### Results for crystals of space group R3m that contain tin: density and density of states near the Fermi level

The following table holds results for 11 crystals of space group R3m that contain tin, namely their density and density of states near the Fermi level. These were computed with PBE in GPAW. The mean atomic mass in the table is not a result of the calculations. It follows directly from the chemical formula.

<table>
<tr><th>crystal</th><th>mean atomic mass (u)</th><th>density (g/cm³)</th><th>DOS within 0.2 eV of the Fermi level (states/eV per atom)</th></tr>
<tr><td>GeSnC2</td><td>53.84</td><td>6.0</td><td>0.1</td></tr>
<tr><td>SiSn2C</td><td>69.38</td><td>5.3</td><td>0.2</td></tr>
<tr><td>ZnSnAsP</td><td>72.50</td><td>4.9</td><td>0.1</td></tr>
<tr><td>Ge3Sn</td><td>84.15</td><td>5.2</td><td>0.1</td></tr>
<tr><td>HfGeSnC</td><td>95.46</td><td>7.9</td><td>0.5</td></tr>
<tr><td>Ni3PtSn4</td><td>105.75</td><td>9.9</td><td>0.4</td></tr>
<tr><td>SnSb7</td><td>121.38</td><td>6.4</td><td>0.3</td></tr>
<tr><td>Au3Pd3Sn2</td><td>143.45</td><td>13.2</td><td>0.4</td></tr>
<tr><td>GeSnPb2</td><td>151.44</td><td>6.9</td><td>0.3</td></tr>
<tr><td>Sn5Bi3</td><td>152.56</td><td>8.1</td><td>0.5</td></tr>
<tr><td>Hg3Pt2Sn</td><td>185.11</td><td>13.4</td><td>0.5</td></tr>
</table>

In this table, a higher density mostly goes along with a higher density of states near the Fermi level. This does not hold for Au3Pd3Sn2 and HfGeSnC. Although Au3Pd3Sn2 has the higher density of the two (13.2 g/cm³ against 7.9 g/cm³), its density of states near the Fermi level is lower, at 0.4 states/eV per atom against 0.5 states/eV per atom.